Table of calculated density of states near the Fermi level and formation energy: crystals that contain palladium

The table collects the calculated density of states near the Fermi level and formation energy of 8 crystals that contain palladium, obtained with PBEsol as implemented in SIESTA 5.4.2.

\begin{tabular}{lrr}
\hline
crystal & DOS within 0.2 eV of the Fermi level (states/eV per atom) & formation energy (eV/atom) \\
\hline
ZnInCdPd (P4mm) & 0.3 & -0.27 \\
Pd4S (P-42\_1c) & 0.5 & -0.24 \\
NiPdBi2 (P-3m1) & 0.6 & -0.07 \\
FePdB (Ima2) & 0.6 & -0.14 \\
NiCuPdSb (Pmmm) & 0.7 & -0.09 \\
FeCo2Pd (Pmm2) & 0.9 & 0.09 \\
MnCoCu3Pd3 (P-4m2) & 1.1 & -0.01 \\
Pd3Pt2 (Immm) & 1.9 & -0.03 \\
\hline
\end{tabular}

A broad positive relation between density of states near the Fermi level and formation energy is seen: the crystals with a higher density of states near the Fermi level mostly show a higher formation energy. An exception to this tendency is provided by Pd3Pt2 and FeCo2Pd: Pd3Pt2 has the higher density of states near the Fermi level of the two (1.9 states/eV per atom against 0.9 states/eV per atom), yet its formation energy (-0.03 eV/atom) is lower than that of FeCo2Pd (0.09 eV/atom). Values of the formation energy range from -0.27 eV/atom for ZnInCdPd to 0.09 eV/atom for FeCo2Pd.